Density of states near the Fermi level and net spin moment per atom of films with (110) faces

Calculated values only: density of states near the Fermi level and net spin moment per atom of 14 films with (110) faces, obtained with VASP at the PBE level. Relaxation of the structures was done separately, with PBEsol, before the runs listed here.

```
crystal        crystal structure                    film  DOS within 0.2 eV of the Fermi level (states/eV per atom)  net moment per atom (μB)
Fe(110)                      bcc                   9.9 Å                                                        1.2                       2.3
FePt(110)                 P4/mmm                   3.8 Å                                                        1.0                       1.8
MnCo2Si(110)             Heusler                   3.9 Å                                                        0.9                       1.1
Mn2CoAu(110)              P4/mmm                   6.3 Å                                                        0.7                       2.3
MnPtAs(110)         half-Heusler                   6.3 Å                                                        0.4                       1.3
Ti3Au2Pt(110)                  –  7 Å, Pt at the surface                                                        1.1                       0.2
AlFe(110)                      –  8 Å, Al at the surface                                                        0.9                       0.7
Fe2PdPt(110)                Pmmm                   4.3 Å                                                        0.9                       1.7
Al2CoAg(110)              P4/mmm                   8.0 Å                                                        0.5                       0.0
Fe2CoPd(110)              P4/mmm                   5.7 Å                                                        0.7                       2.0
Ti3Se2O4(110)                  –  8 Å, Se at the surface                                                        0.6                       0.1
TiAu(110)                   Pmma                   7.3 Å                                                        1.0                       0.4
FeCo(110)              CsCl type                  11.9 Å                                                        0.7                       2.2
FeCoNi2(110)                Pmmm                   8.0 Å                                                        0.9                       1.4
```

Here the net spin moment per atom gives no useful hint about the density of states near the Fermi level. Averaged over the 3 crystals that contain titanium, the net spin moment per atom is 0.2 μB, against 1.5 μB for the rest.